**Films with (010) faces and their calculated electron affinity, band gap and surface energy**

Calculated values of the electron affinity, band gap and surface energy are reported here for 12 films with (010) faces. All calculations used HSE06 as implemented in the unnamed plane-wave code.

| crystal | crystal structure | film | electron affinity (eV) | band gap (eV) | surface energy (J/m²) |
|---|---|---|---|---|---|
| SrW2O6(010) | C2/m | 8.8 Å | 3.7 | 2.9 | 0.883 |
| Mg2CdSe3(010) | Cc | 19.0 Å | 3.7 | 3.0 | 0.408 |
| Sc2TeS2(010) | Immm | 12.6 Å | 3.9 | 1.9 | 0.371 |
| Ga2In2Te5S(010) | Cm | 4.2 Å | 4.1 | 2.0 | 0.159 |
| Ag2SiSe3(010) | Cmc2_1 | 10.8 Å | 3.9 | 2.1 | 0.195 |
| CdGeN2(010) | Pna2_1 | 6.9 Å | 4.1 | 2.2 | 1.535 |
| Mg2Cd3Te3Se2(010) | Cm | 8.9 Å | 3.5 | 2.6 | 0.300 |
| SrAgBiSe3(010) | P2_1/m | 10.4 Å | 3.7 | 2.2 | 0.383 |
| Sr2ZnBiP(010) | P2_1/m | 6.7 Å | 2.9 | 1.2 | 0.726 |
| ZnGaAgSe3(010) | Cm | 4.0 Å | 3.3 | 2.9 | 0.220 |
| CuWO4(010) | P2/c | 11.0 Å | 6.3 | 2.8 | 0.865 |
| SrN6(010) | Fddd | 5.7 Å | 1.3 | 5.2 | 0.267 |

Within this set, the surface energy shows no consistent dependence on the electron affinity. For the 5 crystals that contain selenium, the surface energy averages 0.301 J/m². The remaining crystals average 0.687 J/m². In terms of surface energy, CdGeN2(010) (1.535 J/m²) and Ga2In2Te5S(010) (0.159 J/m²) mark the two ends of the range.